# A table of density of states near the Fermi level and mean nearest-neighbour distance for crystals of two elements

The table lists the density of states near the Fermi level and mean nearest-neighbour distance of 6 crystals of two elements, calculated with RPBE in SIESTA.

```
crystal	DOS within 0.2 eV of the Fermi level (states/eV per atom)	mean nearest-neighbour distance (Å)
Si2C (P3m1)	0.179	1.98
AlRu (CsCl type)	0.830	2.62
AlCu (CsCl type)	0.357	2.62
LaPd5 (P6/mmm)	0.877	2.80
Ti3Pb (P6_3/mmc)	1.264	2.94
LaHg2 (P6/mmm)	0.844	3.07
```

The largest mean nearest-neighbour distance belongs to LaHg2, at 3.07 Å, while Si2C has the smallest, at 1.98 Å. The density of states near the Fermi level and the mean nearest-neighbour distance tend to rise together: a higher density of states near the Fermi level usually goes with a larger mean nearest-neighbour distance. Compared with LaHg2, LaPd5 has a higher density of states near the Fermi level (0.877 states/eV per atom against 0.844 states/eV per atom) but a smaller mean nearest-neighbour distance (2.80 Å against 3.07 Å), which runs against the trend.